### Gap between filled and empty levels and maximum atomic spin moment across point defects in crystals that contain titanium, as calculated

The gap between filled and empty levels and maximum atomic spin moment shown for these 8 point defects in crystals that contain titanium are calculated values, obtained with LDA in SIESTA. These calculations start from structures that had already been relaxed with PBE.

| crystal | crystal structure | defect | gap between filled and empty levels (eV) | max. spin moment of an atom (μB) |
|---|---|---|---|---|
| BaSrTi2O6 | I4mm | 4.17% As | 0.292 | 0.60 |
| Ti2MnNiO6 | R3 | Ti vacancy (3-fold site), cell of 39 atoms | 0.000 | 3.98 |
| Ti3NiO6 | R3 | Co-doped, cell of 40 atoms | 0.000 | 2.06 |
| Ba2HfTiO6 | Amm2 | 8.33% N | 0.000 | 0.75 |
| Mg2TiO4 | spinel | Ti vacancy, cell of 27 atoms | 0.000 | 0.82 |
| TiO2 | P3_121 | P-doped, cell of 27 atoms | 0.420 | 0.72 |
| PbTiO3 | Cmm2 | P-doped, −2.4% biaxial strain in the (110) plane, cell of 40 atoms | 0.055 | 0.48 |
| TiWBi2O8 | C2 | Bi vacancy (site 1 of 2), cell of 23 atoms | 0.388 | 0.50 |

Sorting the table by gap between filled and empty levels reveals a broad trend: crystals with a larger gap between filled and empty levels mostly have a smaller maximum atomic spin moment. The rule does not hold for every pair. P-doped TiO2 has a larger gap between filled and empty levels than P-doped PbTiO3 (0.420 eV against 0.055 eV), yet a larger maximum atomic spin moment (0.72 μB against 0.48 μB).